### Linear thermal expansion coefficient at 300 K, heat capacity at 300 K and minimum optical phonon frequency of crystals of space group Pm-3n

For 11 crystals of space group Pm-3n, the table gives linear thermal expansion coefficient at 300 K, heat capacity at 300 K and minimum optical phonon frequency. The values come from PET-OMAD-S calculations that I run in UPET.

```
crystal  linear thermal expansion at 300 K (×10⁻⁶/K)  isobaric heat capacity at 300 K (J/(K·mol of atoms))  min. optical phonon at Γ (cm⁻¹)
Ti3Sb                                          11.63                                                 23.96                            93.30
V3Ge                                           10.24                                                 23.40                           136.46
V3Sn                                           10.11                                                 23.54                            90.96
Ti3Hg                                          10.00                                                 23.77                            93.58
Hf3Ge                                           9.36                                                 24.63                            68.34
V3Si                                            8.45                                                 22.42                           188.24
Ta3Sb                                           7.80                                                 24.32                            90.32
V3Pt                                            7.52                                                 23.34                           111.35
Nb3Rh                                           7.41                                                 24.26                           107.36
V3Ir                                            6.70                                                 23.08                           130.75
AlMo3                                           6.08                                                 22.53                           164.11
```

Crystals with a higher heat capacity at 300 K mostly have a lower minimum optical phonon frequency, though not without exception. Nb3Rh and V3Sn go against this: Nb3Rh has the higher heat capacity at 300 K (24.26 J/(K·mol of atoms) against 23.54 J/(K·mol of atoms)), yet its minimum optical phonon frequency is higher, 107.36 cm⁻¹ against 90.96 cm⁻¹.